**Computed Poisson's ratio, shear modulus and transverse speed of sound of crystals of space group Pm-3m**

All values in the table come from PBEsol calculations in Quantum ESPRESSO, and they cover the Poisson's ratio, shear modulus and transverse speed of sound of 13 crystals of space group Pm-3m.

| crystal | Poisson's ratio | shear modulus (GPa) | transverse speed of sound (km/s) |
|---|---|---|---|
| Ti3NbC4 | 0.211 | 203 | 5.9 |
| Sc4CN3 | 0.215 | 141 | 5.8 |
| Sc3TlC | 0.174 | 88 | 3.7 |
| Sr3MgO4 | 0.236 | 65 | 3.7 |
| Sc3PbS4 | 0.273 | 48 | 3.1 |
| Ca3SiN | 0.225 | 42 | 4.1 |
| Ca3GeN | 0.224 | 41 | 3.6 |
| Pb4Te3Se | 0.256 | 28 | 1.8 |
| BaCd3F8 | 0.395 | 21 | 1.9 |
| Mg3GaP | 0.304 | 20 | 2.8 |
| Ba3SrCl8 | 0.333 | 13 | 1.9 |
| Cs3LiF4 | 0.313 | 12 | 1.7 |
| Cs3RbI4 | 0.306 | 5 | 1.1 |

In terms of Poisson's ratio, the range runs from 0.174 for Sc3TlC up to 0.395 for BaCd3F8. There is a tendency for a higher Poisson's ratio to come with a lower shear modulus.

BaCd3F8 and Cs3RbI4 go the other way. The Poisson's ratio is 0.395 for BaCd3F8 and 0.306 for Cs3RbI4, so higher for BaCd3F8, but the shear modulus of BaCd3F8 is higher, 21 GPa against 5 GPa. A mean Poisson's ratio of 0.200 holds for the 3 crystals that contain carbon, compared with 0.286 for the others.